**Calculated formation energy, mean nearest-neighbour distance and density of crystals of space group P3m1**

This exercise uses 9 crystals of space group P3m1. Their formation energy, mean nearest-neighbour distance and density come from calculations with LDA in CP2K.

```
crystal      formation energy (eV/atom)  mean nearest-neighbour distance (Å)  density (g/cm³)
GaBSb2                           0.2943                                2.361            6.025
Ge11Sn                           0.0262                                2.432            5.578
Ga3BiSbP                        −0.0999                                2.500            6.107
AlGa3P4                         −0.4703                                2.340            3.777
GaInSe2                         −0.5049                                2.539            5.498
Ga8Te2Se3S3                     −0.5369                                2.425            4.994
Al3Ga3As2N4                     −0.6773                                1.981            4.946
Zn3Se2S                         −0.7607                                2.357            5.149
Zr4Te3Se3S2                     −1.1682                                2.678            5.853
```

Zr4Te3Se3S2 has the largest mean nearest-neighbour distance in the table, 2.678 Å. The smallest mean nearest-neighbour distance belongs to Al3Ga3As2N4, with 1.981 Å. There is a trend. A higher density tends to go with a larger mean nearest-neighbour distance. Not every pair follows the trend. Take GaBSb2 and GaInSe2, with a density of 6.025 g/cm³ and 5.498 g/cm³. The mean nearest-neighbour distance values are 2.361 Å and 2.539 Å. So the mean nearest-neighbour distance of GaBSb2 is smaller, against the trend. Likewise, Ga3BiSbP does not follow the trend when set beside Zr4Te3Se3S2. It has a higher density (6.107 g/cm³ against 5.853 g/cm³). Yet its mean nearest-neighbour distance is smaller (2.500 Å against 2.678 Å).